The mean nearest-neighbour distance, surface energy and work function of films with (0001) faces that contain cobalt

Here the calculated mean nearest-neighbour distance, surface energy and work function are shown for 6 films with (0001) faces that contain cobalt. The values come from PBEsol calculations carried out in Quantum ESPRESSO.

```
crystal        crystal structure    film  mean nearest-neighbour distance (Å)  surface energy (J/m²)  work function (eV)
TiCoO3(0001)                 R-3  18.4 Å                                1.892                  0.900               4.765
Co3Si(0001)             P6_3/mmc   5.9 Å                                2.411                  2.191               5.011
CoNi2(0001)                P-3m1  12.0 Å                                2.427                  2.237               5.047
Co(0001)                P6_3/mmc   6.0 Å                                2.416                  2.558               5.151
Co3Ru(0001)             P6_3/mmc   4.0 Å                                2.413                  2.583               5.124
Ta2Co9W(0001)               R-3m   6.1 Å                                2.466                  3.154               5.089
```

At 3.154 J/m², the surface energy of Ta2Co9W(0001) is the highest in this set, while TiCoO3(0001) has the lowest surface energy, 0.900 J/m². The surface energy mostly follows the work function, so that a larger work function tends to come with a higher surface energy. This does not hold for Co(0001) and Ta2Co9W(0001). Although Co(0001) has the larger work function of the two (5.151 eV against 5.089 eV), its surface energy is lower, at 2.558 J/m² against 3.154 J/m².